### Maximum atomic spin moment and mean nearest-neighbour distance across crystals that contain copper

The table below lists maximum atomic spin moment and mean nearest-neighbour distance for 9 crystals that contain copper. All values are calculated, using r2SCAN in the unnamed plane-wave code.

| crystal | structure | max. spin moment of an atom (μB) | mean nearest-neighbour distance (Å) |
|---|---|---|---|
| Cu5SbAsO10 | P1 | 0.688 | 1.8291 |
| Cu2GeSnO6 | R3 | 0.707 | 1.9480 |
| MnCuAgSiTe4 | I-4 | 4.516 | 2.6060 |
| FeCu2GeSe4 | I-42m | 3.278 | 2.4044 |
| TbCuAs2 | P4/nmm | 5.992 | 2.6731 |
| HfCdCu2O4 | P-3m1 | 0.045 | 1.8865 |
| MnCuSb | half-Heusler | 4.245 | 2.6373 |
| In2CuO4 | spinel | 0.641 | 2.0680 |
| Ga2CuO4 | spinel | 0.649 | 1.9749 |

Maximum atomic spin moment and mean nearest-neighbour distance tend to go together. Where the maximum atomic spin moment is larger, the mean nearest-neighbour distance is usually larger too. Compare Cu5SbAsO10 with In2CuO4. Cu5SbAsO10 has a larger maximum atomic spin moment (0.688 μB against 0.641 μB). Its mean nearest-neighbour distance, though, is smaller: 1.8291 Å against 2.0680 Å. The largest mean nearest-neighbour distance in the table belongs to TbCuAs2 (2.6731 Å). The smallest belongs to Cu5SbAsO10 (1.8291 Å).